The substitution energy, change in volume per atom and distance to the site's neighbours shown for these 7 cadmium-doped crystals that contain gold come from PBEsol calculations run in VASP 6.6.1.

| crystal | crystal structure | defect | substitution energy (eV) | change in volume (%) | mean distance to neighbours (Å) |
|---|---|---|---|---|---|
| Au2P3 | C2/m | Cd-doped, cell of 30 atoms | 0.59 | 1.03 | 2.4709 |
| Au2PbP2 | Cmcm | Cd-doped, cell of 30 atoms | 0.53 | 0.84 | 2.5008 |
| In2Au3Pd6Bi | I4/mmm | Cd-doped, cell of 24 atoms | -0.15 | 0.74 | 2.9391 |
| AgAu | R-3m | Cd-doped, cell of 32 atoms | -0.25 | 0.45 | 2.8948 |
| Ta6AgAu | Pm-3 | Cd-doped, cell of 32 atoms | 0.16 | 0.41 | 2.9167 |
| In2Au | antifluorite | Cd-doped, cell of 24 atoms | 0.11 | -0.39 | 2.8418 |
| InAuTe2 | P3m1 | Cd-doped, cell of 36 atoms | -0.58 | -0.55 | 2.8574 |

A larger change in volume per atom mostly goes with a higher substitution energy. One exception is Cd-doped In2Au3Pd6Bi. It has a larger change in volume per atom than Cd-doped Ta6AgAu, 0.74 % against 0.41 %, but a lower substitution energy, -0.15 eV against 0.16 eV.